# A table of films with (110) faces with their net spin moment per atom and density of states near the Fermi level

In the table, 10 films with (110) faces appear with their net spin moment per atom and density of states near the Fermi level. Each value was calculated with PBEsol in VASP 6.6.1. Before these calculations, the crystal structures had been relaxed with PBE.

```
crystal         crystal structure                     film  net moment per atom (μB)  DOS within 0.2 eV of the Fermi level (states/eV per atom)
MnAl2Cu(110)               P4/mmm                    4.0 Å                      0.83                                                      0.525
CoSi(110)               CsCl type                    9.8 Å                      0.21                                                      0.638
Li3Al2Fe3(110)                  –   8 Å, Li at the surface                      0.75                                                      0.770
MnAl2Ni(110)               P4/mmm                    4.0 Å                      0.81                                                      0.809
Fe3Si(110)                  Fm-3m                    7.9 Å                      1.48                                                      0.936
Al2CoRh(110)               P4/mmm                    4.2 Å                      0.19                                                      0.949
BeCo(110)               CsCl type                   11.0 Å                      0.26                                                      1.046
Fe3Ni2(110)                I4/mmm                    7.1 Å                      1.92                                                      1.069
Fe3Ru2(110)                     –  10 Å, Ru at the surface                      1.49                                                      1.211
Ni2AuIr(110)                 Pmmm                    6.5 Å                      0.38                                                      1.610
```

Of all entries, Ni2AuIr(110) had the highest density of states near the Fermi level (1.610 states/eV per atom) and MnAl2Cu(110) the lowest density of states near the Fermi level (0.525 states/eV per atom). Sorting the crystals by density of states near the Fermi level left their net spin moment per atom values in no recognisable order. Taking only the 4 crystals that contain aluminium, we obtained a mean density of states near the Fermi level of 0.763 states/eV per atom, compared with 1.085 states/eV per atom for all others. For Fe3Si(110) and Al2CoRh(110), the density of states near the Fermi level hardly differed (0.936 states/eV per atom against 0.949 states/eV per atom), yet the net spin moment per atom was 1.48 μB for the first and 0.19 μB for the second.